Computed net spin moment per atom outside the frozen 4f shells and volume per atom for crystals of space group P6_3/mmc

For this table we took 11 crystals of space group P6_3/mmc and ran PBE calculations in VASP to get their net spin moment per atom outside the frozen 4f shells and volume per atom. We did not compute the mean atomic mass. We just read it off the chemical formula.

| crystal | mean atomic mass (u) | net moment per atom, without frozen 4f (μB) | volume per atom (Å³) |
|---|---|---|---|
| Tb10Cd3Co | 141.8 | 0.00 | 28.10 |
| Tb6Y4Al3Co | 103.5 | 0.00 | 27.03 |
| Sm2Ni3Sn | 99.3 | 0.00 | 18.15 |
| Tm3YGa6Co2 | 94.3 | 0.04 | 18.96 |
| Tb2Co3Si | 87.1 | 0.00 | 15.37 |
| ErIn2Co9 | 77.3 | 1.08 | 13.82 |
| Tm3Fe7C2 | 76.8 | 0.82 | 13.02 |
| Tb2HoNi7B2 | 76.3 | 0.00 | 13.27 |
| PrCd2Co6Cu3 | 75.8 | 0.70 | 14.52 |
| TbMn9In2 | 73.6 | 0.44 | 14.88 |
| SmMg2Co9 | 60.8 | 1.07 | 13.66 |

On the whole, volume per atom and mean atomic mass moved together here. Where the volume per atom was larger, the mean atomic mass was mostly higher. An exception we marked was TbMn9In2. Its volume per atom of 14.88 Å³ was larger than the 13.02 Å³ of Tm3Fe7C2, but its mean atomic mass of 73.6 u came out lower than the 76.8 u of Tm3Fe7C2. Looking down the volume per atom column, Tb10Cd3Co came out on top with 28.10 Å³, while Tm3Fe7C2 was at the other end with 13.02 Å³.